### Crystals that contain magnesium: minimum direct gaps

What follows are the calculated minimum direct gaps of 12 crystals that contain magnesium. The method was PBEsol, and the program was Quantum ESPRESSO. Unlike the other columns, the mean atomic mass is not a calculated value. It is read off the formula.

```
crystal,structure,mean atomic mass (u),minimum direct gap (eV)
Mg3H3N,Pm-3m,12.8,3.488
Mg3Al2O6,R3m,20.3,3.665
MgTiO3,R-3,24.0,3.648
MgSc2GeO6,P4/mmm,28.3,1.894
Mg2Zn2SiGeO8,Cm,29.1,2.163
MgGeO2,Amm2,32.2,1.402
Mg2ZnCdS4,R-3m,44.3,1.443
Ba3MgNb2O9,P-3m1,51.1,3.040
MgAg2GeS4,I-4,55.1,1.098
MgZn4Te3Se2,I-4m2,82.7,1.137
MgCd2Te3,P6_3mc,105.3,1.058
SrMg2Bi2,P-3m1,110.8,0.487
```

In most cases, the crystals with the larger minimum direct gap show the lower mean atomic mass. Compare Ba3MgNb2O9 with MgSc2GeO6. The minimum direct gap is 3.040 eV for Ba3MgNb2O9 and 1.894 eV for MgSc2GeO6. The mean atomic mass is 51.1 u for Ba3MgNb2O9 and 28.3 u for MgSc2GeO6. So Ba3MgNb2O9 has the larger minimum direct gap but the higher mean atomic mass. Crystals that contain oxygen number 6 here. They have a mean minimum direct gap of 2.635 eV, while the others have one of 1.452 eV. Mg3Al2O6 has the largest minimum direct gap in the table. The smallest belongs to SrMg2Bi2.